This table lists 9 point defects in crystals that contain iron together with their maximum atomic spin moment and density of states near the Fermi level, each computed with PBEsol as implemented in VASP 6.6.1.

```
crystal    crystal structure                                                       defect  max. spin moment of an atom (μB)  DOS within 0.4 eV of the Fermi level (states/eV per atom)
FeCoPd                  Imm2                          Pd-on-Co antisite, cell of 27 atoms                             2.802                                                      1.046
FeSe               NiAs type                                                     12.5% As                             1.628                                                      1.041
Fe2Co3Ni3               P4mm  Ni-on-Fe antisite (next to 4 Co and 8 Ni), cell of 32 atoms                             2.657                                                      1.010
Fe2Co3Ge               P-3m1                                   Cr-doped, cell of 36 atoms                             2.761                                                      0.932
Fe3Ge2                 P-6m2                                                     16.7% Al                             2.247                                                      0.771
FeCoB2                  Amm2                                   Cr-doped, cell of 24 atoms                             0.890                                                      0.760
Fe2AsCl                    –                                              11.1% Te, sheet                             2.329                                                      0.589
FeNiB2                 I-4m2                                                       10% Cu                             1.123                                                      0.553
Ba2FeWO6               Fm-3m                                   Ga-doped, cell of 40 atoms                             3.565                                                      0.200
```

Ga-doped Ba2FeWO6 shows the largest maximum atomic spin moment of the set (3.565 μB). At the other end lies Cr-doped FeCoB2, with 0.890 μB. For the crystals listed, knowledge of the maximum atomic spin moment gives little indication of the density of states near the Fermi level.